Using PET-OMat-S in UPET, we calculated the mean nearest-neighbour distance and density of 13 crystals that contain tantalum, and the results are listed below. The column for mean atomic mass is taken from the formula of each crystal, not from the calculations.

```
crystal             structure  mean nearest-neighbour distance (Å)  mean atomic mass (u)  density (g/cm³)
TaCoIrRu                 Pmmm                                2.694                 133.3             15.8
HfTa                    P-3m1                                3.019                 179.7             14.7
Ta4NbMo                  C2/m                                2.789                 152.1             14.2
Ta2AsP                     Pc                                2.559                 116.9             11.6
TaMnAlRu                F-43m                                2.642                  91.0             10.6
Ta3Nb3C2N4                 Pm                                2.107                  75.1             10.5
Ta2Nb2AsP3                 Cm                                2.551                  89.4              9.0
BaTaO3       cubic perovskite                                2.234                  73.3              8.7
TaVSi2                   Pmmm                                2.560                  72.0              8.3
Ta2Au2P3Cl3              Amm2                                2.480                  95.5              8.0
TaVSi4                   C222                                2.529                  57.4              6.9
Zr2TiTaSi4                 Pm                                2.550                  65.5              6.6
TaNb2VO8                 Cmm2                                2.020                  45.5              6.2
```

The table spans mean nearest-neighbour distance values from 2.020 Å for TaNb2VO8 up to 3.019 Å for HfTa. Crystals with a larger mean nearest-neighbour distance tend to have a higher density as well, though there are exceptions. Exceptions exist. Take Zr2TiTaSi4: its mean nearest-neighbour distance, 2.550 Å, is larger than that of Ta3Nb3C2N4, 2.107 Å. Yet its density, 6.6 g/cm³, is lower than that of Ta3Nb3C2N4, 10.5 g/cm³. The mean nearest-neighbour distance of Ta2AsP is 2.559 Å, almost the same as the 2.550 Å of Zr2TiTaSi4. Their density values are clearly apart, though, at 11.6 g/cm³ and 6.6 g/cm³.